The table below lists 9 yttrium-doped crystals with their substitution energy and density of states near the Fermi level, all calculated with PBEsol in Quantum ESPRESSO.

| crystal | crystal structure | defect | substitution energy (eV) | DOS within 0.4 eV of the Fermi level (states/eV per atom) |
|---|---|---|---|---|
| Zr3Sn | Pm-3n | Y-doped, cell of 32 atoms | 0.28 | 1.233 |
| ZrTiMoSi6 | P2 | Y-doped, cell of 36 atoms | 1.67 | 0.321 |
| Ba2CuHgO4 | P4/mmm | Y-doped, cell of 32 atoms | −1.73 | 0.165 |
| SrPd2As2 | I4/mmm | Y-doped, cell of 25 atoms | −0.11 | 0.394 |
| LaCu2 | P6/mmm | Y-doped, cell of 36 atoms | −0.12 | 0.651 |
| ScTaN2 | P6_3/mmc | Y-doped, cell of 32 atoms | 1.15 | 0.046 |
| ZrC | rock salt | Y-doped, cell of 32 atoms | 1.79 | 0.168 |
| La | fcc | Y-doped, cell of 36 atoms | 0.05 | 1.576 |
| Hf3Ge2 | P4/mbm | Y-doped, cell of 30 atoms | 0.63 | 0.654 |

The highest substitution energy in the table belongs to Y-doped ZrC (1.79 eV), and the lowest to Y-doped Ba2CuHgO4 (−1.73 eV). We see no clear link between the substitution energy and the density of states near the Fermi level for these crystals. On average, the substitution energy is 1.25 eV for the 3 crystals that contain zirconium and −0.02 eV for all others.